We calculate the density of states near the Fermi level, Drude plasma energy, product of resistivity and mean free path and lattice parameter a of 9 crystals with the bcc structure. We use AM05 and run the calculations in VASP 6.6.1. The table below shows the results.

| crystal | DOS within 0.2 eV of the Fermi level (states/eV per atom) | Drude plasma energy (eV) | resistivity × mean free path (×10⁻¹⁶ Ω m²) | a (Å) |
|---|---|---|---|---|
| Rb | 0.9 | 3.728 | 25.8 | 5.67 |
| W | 0.4 | 7.773 | 8.0 | 3.14 |
| Ta | 1.3 | 9.098 | 4.1 | 3.28 |
| Na | 0.5 | 5.952 | 14.2 | 4.21 |
| Li | 0.5 | 6.671 | 9.5 | 3.45 |
| Ti | 2.2 | 6.161 | 4.6 | 3.21 |
| Ba | 1.2 | 2.880 | 24.4 | 4.95 |
| Mo | 0.6 | 8.830 | 5.9 | 3.13 |
| Sr | 1.2 | 2.455 | 32.8 | 4.72 |

The lattice parameter a of Rb is 5.67 Å. This is the largest value here. The smallest value belongs to Mo, at 3.13 Å. As a rule, a larger product of resistivity and mean free path comes with a larger lattice parameter a. The rule is a tendency, not a law. An exception is W against Ta: W has the larger product of resistivity and mean free path of the two (8.0 ×10⁻¹⁶ Ω m² against 4.1 ×10⁻¹⁶ Ω m²), yet its lattice parameter a of 3.14 Å is smaller than that of Ta (3.28 Å).